I calculated the surface energy, mean nearest-neighbour distance and minimum direct gap of 10 films that contain germanium with HSE06 in the unnamed plane-wave code, and the table below lists the results.

```
crystal	crystal structure	film	surface energy (J/m²)	mean nearest-neighbour distance (Å)	minimum direct gap (eV)
Cu2GeSe2S(100)	Cmc2_1	11.5 Å	0.126	2.29	1.5
Ag2GeTeS2(010)	Imm2	17.8 Å	0.194	2.38	1.1
SrGeF6(110)	Fm-3m	5.9 Å	0.491	1.86	7.6
MgAg2GeTe4(100)	I-42m	9.5 Å	0.528	2.63	1.0
GeO2(101)	P4_12_12	12.3 Å	0.835	1.76	5.1
ZrGe2O6(10-11)	P-31m	12.4 Å	1.141	1.86	5.1
CdGeN2(010)	Pna2_1	10.3 Å	1.557	1.92	2.3
HfGeO4(101)	I4_1/a	8.8 Å	1.648	1.81	5.1
MgGeO3(10-11)	R-3	8.2 Å	1.697	1.84	4.2
GeN2(001)	Pa-3	7.0 Å	1.852	1.61	2.8
```

Where the surface energy is higher, the mean nearest-neighbour distance is usually smaller. The rule is not strict. MgAg2GeTe4(100) and Cu2GeSe2S(100) do not fit the trend: surface energy 0.528 J/m² against 0.126 J/m², yet mean nearest-neighbour distance 2.63 Å against 2.29 Å, so the mean nearest-neighbour distance of MgAg2GeTe4(100) is larger. The surface energy runs from 0.126 J/m² for Cu2GeSe2S(100) up to 1.852 J/m² for GeN2(001).